**Computed density of states near the Fermi level, mean nearest-neighbour distance, work function and surface energy of films that contain titanium**

This page collects 10 films that contain titanium together with their density of states near the Fermi level, mean nearest-neighbour distance, work function and surface energy, which we calculated with r2SCAN using VASP 6.6.1.

```json
[
  {"crystal": "TiNbAl6(010)", "crystal structure": "C2/m", "film": "9.5 Å", "DOS within 0.2 eV of the Fermi level (states/eV per atom)": 0.542, "mean nearest-neighbour distance (Å)": 2.6879, "work function (eV)": 4.41, "surface energy (J/m²)": 2.08},
  {"crystal": "TiTaRu2(110)", "crystal structure": "P4/mmm", "film": "8.7 Å", "DOS within 0.2 eV of the Fermi level (states/eV per atom)": 0.612, "mean nearest-neighbour distance (Å)": 2.6183, "work function (eV)": 4.61, "surface energy (J/m²)": 2.39},
  {"crystal": "TiGe2(010)", "crystal structure": "Fddd", "film": "10.7 Å", "DOS within 0.2 eV of the Fermi level (states/eV per atom)": 0.470, "mean nearest-neighbour distance (Å)": 2.6063, "work function (eV)": 4.67, "surface energy (J/m²)": 1.33},
  {"crystal": "TiTaSi2Ge2(110)", "crystal structure": "F222", "film": "4.2 Å", "DOS within 0.2 eV of the Fermi level (states/eV per atom)": 0.363, "mean nearest-neighbour distance (Å)": 2.5605, "work function (eV)": 4.48, "surface energy (J/m²)": 1.29},
  {"crystal": "TiSi(001)", "crystal structure": "Pnma", "film": "5.0 Å", "DOS within 0.2 eV of the Fermi level (states/eV per atom)": 1.088, "mean nearest-neighbour distance (Å)": 2.4588, "work function (eV)": 4.33, "surface energy (J/m²)": 2.53},
  {"crystal": "ZrTiCN(110)", "crystal structure": "P4/mmm", "film": "11.2 Å", "DOS within 0.2 eV of the Fermi level (states/eV per atom)": 0.354, "mean nearest-neighbour distance (Å)": 2.1595, "work function (eV)": 3.03, "surface energy (J/m²)": 1.34},
  {"crystal": "HfTi2CN2(010)", "crystal structure": "Imm2", "film": "6.5 Å", "DOS within 0.2 eV of the Fermi level (states/eV per atom)": 0.359, "mean nearest-neighbour distance (Å)": 2.1142, "work function (eV)": 2.92, "surface energy (J/m²)": 1.66},
  {"crystal": "HfTi4N5(010)", "crystal structure": "Immm", "film": "6.4 Å", "DOS within 0.2 eV of the Fermi level (states/eV per atom)": 0.392, "mean nearest-neighbour distance (Å)": 2.0852, "work function (eV)": 2.59, "surface energy (J/m²)": 1.51},
  {"crystal": "Ti5VN6(100)", "crystal structure": "C2/m", "film": "12.6 Å", "DOS within 0.2 eV of the Fermi level (states/eV per atom)": 0.440, "mean nearest-neighbour distance (Å)": 2.0528, "work function (eV)": 2.88, "surface energy (J/m²)": 1.29},
  {"crystal": "ZrTi4N5(001)", "crystal structure": "Immm", "film": "7.6 Å", "DOS within 0.2 eV of the Fermi level (states/eV per atom)": 0.517, "mean nearest-neighbour distance (Å)": 2.0245, "work function (eV)": 2.87, "surface energy (J/m²)": 2.91}
]
```

The work function and the mean nearest-neighbour distance broadly move together here, with a larger work function typically paired with a larger mean nearest-neighbour distance. One exception to this is TiGe2(010), which has a larger work function than TiNbAl6(010) (4.67 eV against 4.41 eV), yet its mean nearest-neighbour distance of 2.6063 Å is smaller than the 2.6879 Å of TiNbAl6(010). Looking at the mean nearest-neighbour distance, the values span from 2.0245 Å for ZrTi4N5(001) to 2.6879 Å for TiNbAl6(010).